The minimum optical phonon frequency, maximum zone-centre phonon frequency without LO shift, mean nearest-neighbour distance and density given here for 8 crystals that contain oxygen were obtained by calculation, using SevenNet-l3i5 as implemented in SevenNet.

```
crystal    structure  min. optical phonon at Γ (cm⁻¹)  max. phonon at Γ, no LO shift (cm⁻¹)  mean nearest-neighbour distance (Å)  density (g/cm³)
Hf2GePbO6     P4/mmm                             -214                                810.59                               2.2204             8.67
TiAl2PbO6      I-42m                             -269                                757.73                               1.9847             6.56
Zr3HfO8         Immm                               85                                752.24                               2.1099             6.09
LaLuAl2O6        R32                             -122                                725.26                               1.9911             7.23
TaInS2O2        Cmmm                               45                                654.94                               2.1743             6.34
ZnAlInO4         R3m                               91                                644.82                               1.9675             5.53
Ca2In2O5        Ima2                               29                                632.27                               2.1477             4.90
Sr4As2O       I4/mmm                              -40                                325.57                               2.7573             4.35
```

There is a tendency, with some exceptions, for the maximum zone-centre phonon frequency without LO shift to be higher in crystals where the density is higher. LaLuAl2O6 and TiAl2PbO6 go against this tendency. The density of LaLuAl2O6 (7.23 g/cm³) is higher than that of TiAl2PbO6 (6.56 g/cm³), yet its maximum zone-centre phonon frequency without LO shift (725.26 cm⁻¹) is lower than the maximum zone-centre phonon frequency without LO shift of TiAl2PbO6 (757.73 cm⁻¹). Of all crystals in the table, Hf2GePbO6 has the highest density (8.67 g/cm³) and Sr4As2O the lowest (4.35 g/cm³). Some entries in the phonon frequency column are negative. These stand for imaginary frequencies, and they show that the structure, as given, is not stable.